We calculated the formation energy, maximum zone-centre phonon frequency without LO shift, mean nearest-neighbour distance and minimum optical phonon frequency of 6 crystals that contain gallium with rev-vdW-DF2. The calculations used CP2K 2026.2. The table gives the results.

| crystal | structure | formation energy (eV/atom) | max. phonon at Γ, no LO shift (cm⁻¹) | mean nearest-neighbour distance (Å) | min. optical phonon at Γ (cm⁻¹) |
|---|---|---|---|---|---|
| GaAlN2 | R-3m | -0.766 | 670.31 | 2.07 | 175.24 |
| Ga3CuAs2Se2 | P-4m2 | -0.363 | 267.35 | 2.46 | -37.93 |
| Ga3AuAs2Se2 | P-4m2 | -0.269 | 274.52 | 2.51 | -104.77 |
| GaAuTe2 | I-42d | -0.225 | 179.57 | 2.71 | -32.68 |
| GaIn3Sb4 | Amm2 | -0.085 | 248.47 | 2.80 | -105.87 |
| GaGe2SbTe5 | R3m | -0.139 | 186.57 | 2.92 | 19.28 |

Crystals with a larger mean nearest-neighbour distance tend to have a higher formation energy. Compare GaGe2SbTe5 with GaIn3Sb4. The mean nearest-neighbour distance of GaGe2SbTe5 is larger, at 2.92 Å against 2.80 Å. But its formation energy is lower, at -0.139 eV/atom against -0.085 eV/atom. The mean nearest-neighbour distance is largest for GaGe2SbTe5, at 2.92 Å, and smallest for GaAlN2, at 2.07 Å.

Negative entries in the table denote imaginary phonon frequencies. These indicate that the structure is not stable in this form.